**Copper-doped crystals: maximum atomic spin moment and change in volume per atom**

The table contains 17 copper-doped crystals together with their maximum atomic spin moment and change in volume per atom, which were calculated with HSE06 in the unnamed code.

| crystal | crystal structure | defect | max. spin moment of an atom (μB) | change in volume (%) |
|---|---|---|---|---|
| Mg2ZnSe2S | Cmc2_1 | Cu-doped, cell of 48 atoms | 0.5 | -0.17 |
| Mg2AlAgS4 | I-42m | Cu-doped, cell of 40 atoms | 0.5 | -1.09 |
| MgHgS2 | Cm | Cu-doped, cell of 32 atoms | 0.5 | -1.32 |
| TiO2 | I4_1/amd | Cu-doped, cell of 54 atoms | 0.6 | -0.29 |
| CdO | rock salt | Cu-doped, cell of 32 atoms | 0.7 | -1.19 |
| MgWO4 | P2/c | Cu-doped, cell of 24 atoms | 0.8 | 0.11 |
| BaMgF4 | Cmc2_1 | Cu-doped, cell of 24 atoms | 0.8 | 0.12 |
| CaF2 | fluorite | Cu-doped, cell of 24 atoms | 0.9 | -1.18 |
| Ge3N4 | P6_3/m | Cu-doped, cell of 42 atoms | 0.9 | 0.73 |
| Si2N2O | Cmc2_1 | Cu-doped, cell of 40 atoms | 1.0 | 1.30 |
| Ga2O3 | C2/m | Cu-doped, cell of 30 atoms | 1.1 | 0.06 |
| In2O3 | R-3c | Cu-doped, cell of 30 atoms | 1.1 | -2.19 |
| GeO2 | P4_12_12 | Cu-doped, cell of 24 atoms | 1.1 | -0.34 |
| Ni2SiO4 | spinel | Cu-doped, cell of 28 atoms | 1.7 | 0.27 |
| FeCo2Si | Heusler | Cu-doped, cell of 32 atoms | 3.3 | -1.10 |
| MnNi3 | Cu3Au type | Cu-doped, cell of 32 atoms | 4.0 | 0.73 |
| MnPd | CsCl type | Cu-doped, cell of 32 atoms | 4.5 | -0.91 |

The change in volume per atom ranged from -2.19 % for Cu-doped In2O3 to 1.30 % for Cu-doped Si2N2O. Across the table, the maximum atomic spin moment did not follow the change in volume per atom in any clear way. Cu-doped Mg2AlAgS4 and Cu-doped FeCo2Si had almost the same change in volume per atom (-1.09 % and -1.10 %), but their maximum atomic spin moment differed clearly, at 0.5 μB and 3.3 μB.